Crystals of space group Imm2 that contain nitrogen and their bulk modulus, transverse speed of sound and density

The table below lists bulk modulus, transverse speed of sound and density for 10 crystals of space group Imm2 that contain nitrogen. All values were calculated with PET-OMat-S+D3(BJ) in UPET.

| crystal | bulk modulus (GPa) | transverse speed of sound (km/s) | density (g/cm³) |
|---|---|---|---|
| Al2InP2N | 97.85 | 3.623 | 3.73 |
| Zr3Si3N8 | 156.20 | 3.476 | 4.83 |
| Hf3Si3N8 | 159.63 | 2.493 | 7.69 |
| AlGa4In2N7 | 161.58 | 3.790 | 6.04 |
| YScInN3 | 172.56 | 4.052 | 6.28 |
| Zr3Ge3N8 | 177.10 | 3.559 | 5.87 |
| Ge3Sn3N8 | 186.31 | 4.119 | 6.95 |
| In2B3PN4 | 192.63 | 3.995 | 5.59 |
| Ga2B3PN4 | 222.88 | 5.803 | 4.76 |
| ScAlGaN3 | 233.13 | 5.137 | 5.22 |

Hf3Si3N8 comes out with the highest density, 7.69 g/cm³. At the other end is Al2InP2N, with 3.73 g/cm³. Knowing the density of a crystal here tells you little about its transverse speed of sound. The 3 crystals that contain phosphorus have a mean density of 4.69 g/cm³. The others average 6.13 g/cm³.

Keep in mind that these calculations say nothing about whether each crystal can actually be made. A few are known only on paper.